The table below covers 6 crystals that contain strontium. The effective electron mass and band gap in it were calculated with LMBJ, using VASP. Before these calculations, the crystal structures had already been relaxed with r2SCAN. Unlike the other values, the mean atomic mass doesn't come from a calculation. The formula fixes it.

| crystal | mean atomic mass (u) | electron mass (mₑ) | band gap (eV) |
|---|---|---|---|
| SrCa2O3 (Immm) | 35.96 | 0.8 | 4.89 |
| SrZn2O3 (Immm) | 44.40 | 0.4 | 3.17 |
| SrMgTi2O6 (Fm-3m) | 30.37 | 0.8 | 3.04 |
| SrCd2O3 (Immm) | 60.07 | 0.3 | 1.76 |
| BaSrZnP2 (Cmc2_1) | 70.46 | 0.4 | 1.29 |
| BaSrHgP2 (Cmc2_1) | 97.50 | 0.3 | 1.02 |

Now compare band gap with mean atomic mass: crystals with a larger band gap mostly have a lower mean atomic mass. If you compare SrCa2O3 with SrMgTi2O6, it goes against the trend. SrCa2O3 has the larger band gap (4.89 eV against 3.04 eV), and still its mean atomic mass (35.96 u) is higher than that of SrMgTi2O6 (30.37 u).